For 7 crystals that contain gallium, the minimum direct gap and volume per atom were computed at the LDA level with CP2K. The values are given in the table.

| crystal | structure | minimum direct gap (eV) | volume per atom (Å³) |
|---|---|---|---|
| Al2GaB3P6 | P3m1 | 0.782 | 15.384 |
| AlGa2SbP2 | I-4m2 | 0.505 | 22.272 |
| AlGaO3 | Cm | 3.394 | 9.767 |
| AlGa3As2P2 | Pm | 1.304 | 20.959 |
| ScGaIn2N4 | Cm | 1.090 | 13.842 |
| AlGa2InAs4 | I-42m | 0.493 | 23.482 |
| Ga2InBiO6 | P-3m1 | 1.685 | 12.269 |

In general, a larger minimum direct gap went together with a smaller volume per atom, although not in every case. The comparison of AlGa3As2P2 with Al2GaB3P6 ran counter to this: a minimum direct gap of 1.304 eV against 0.782 eV came with a volume per atom of 20.959 Å³ against 15.384 Å³, so the volume per atom of AlGa3As2P2 was larger.